**Worked example: minimum direct gap and birefringence of crystals that contain magnesium**

The values in the table are not measured but calculated: minimum direct gap and birefringence for 9 crystals that contain magnesium, obtained with PBE+D3(BJ) in VASP.

```
crystal            minimum direct gap (eV)  birefringence, extraordinary less ordinary index
MgI2 (P6_3mc)                          3.8                                             -0.12
MgHgBr4 (P-4m2)                        2.0                                             -0.10
MgBr2 (CdI2 type)                      4.4                                             -0.09
MgCl2 (R-3m)                           5.6                                             -0.07
MgH2O2 (P-3m1)                         4.5                                             -0.01
MgIn2Se4 (spinel)                      0.9                                              0.00
MgB2F8 (P-3m1)                         8.3                                              0.00
Li2MgO2 (P-3m1)                        5.2                                              0.01
MgSe (wurtzite)                        2.7                                              0.03
```

If we sort the crystals by birefringence, the minimum direct gap goes up and down without a clear pattern. The birefringence ranges from -0.12 for MgI2 up to 0.03 for MgSe.